Surface energy and electron affinity of films that contain arsenic

This table covers 9 films that contain arsenic. Their surface energy and electron affinity were calculated with PBEsol using VASP 6.6.1.

```
crystal	crystal structure	film	surface energy (J/m²)	electron affinity (eV)
Al2InAs2P(100)	I-4m2	6.1 Å	0.803	5.04
BAs(110)	zinc blende	6.8 Å	1.675	4.90
CoAs2(010)	P2_1/c	11.6 Å	1.482	4.87
In5Sb2As3(100)	I-4m2	6.7 Å	0.522	4.53
Al2B3As5(11-20)	R3m	5.4 Å	0.773	4.47
InAs(10-10)	wurtzite	14.9 Å	0.470	4.44
AlInAsP(11-20)	R3m	16.3 Å	0.614	4.16
Tl3AsSe3(11-20)	R3m	14.7 Å	0.255	3.80
CaCdAsBr(11-20)	P-6m2	7.2 Å	0.145	2.83
```

The surface energy ranges from 0.145 J/m² for CaCdAsBr(11-20) to 1.675 J/m² for BAs(110). The surface energy and the electron affinity mostly rise together in this table. BAs(110) runs against this tendency: its surface energy of 1.675 J/m² is higher than that of Al2InAs2P(100) (0.803 J/m²), yet its electron affinity, 4.90 eV, is smaller than the 5.04 eV of Al2InAs2P(100).